### Poisson's ratio and density for a set of crystals that contain lanthanum

This table holds calculated Poisson's ratio and density for 10 crystals that contain lanthanum. The method is PET-OMat-S, the program UPET 0.3.1.

| crystal | structure | Poisson's ratio | density (g/cm³) |
|---|---|---|---|
| ThLaAg4 | P6/mmm | 0.346 | 9.2 |
| LaNiBi | half-Heusler | 0.264 | 8.8 |
| LaMg2Pd9 | R-3m | 0.387 | 8.8 |
| AcLa3 | Cu3Au type | 0.294 | 6.9 |
| LaTiGa4 | P6/mmm | 0.288 | 6.6 |
| La3AlC | Pm-3m | 0.231 | 5.4 |
| LaHS | P4/nmm | 0.260 | 5.3 |
| LaAlGa | P-6m2 | 0.195 | 5.3 |
| LaAl3Ni | I4mm | 0.273 | 4.8 |
| Li2La2GaSi2 | Cmc2_1 | 0.222 | 4.6 |

The density ranges from 4.6 g/cm³ for Li2La2GaSi2 to 9.2 g/cm³ for ThLaAg4. As a rule, where the density is higher, the Poisson's ratio is higher too. La3AlC and LaAl3Ni run against this: La3AlC has the higher density (5.4 g/cm³ against 4.8 g/cm³), yet its Poisson's ratio is lower (0.231 against 0.273). One more counterexample is given by LaNiBi and LaTiGa4. The density of LaNiBi, 8.8 g/cm³, is higher than the 6.6 g/cm³ of LaTiGa4, yet the Poisson's ratio of LaNiBi, 0.264, is lower than the 0.288 of LaTiGa4. The mean density is 5.2 g/cm³ among the 3 crystals that contain aluminium and 7.2 g/cm³ among the rest.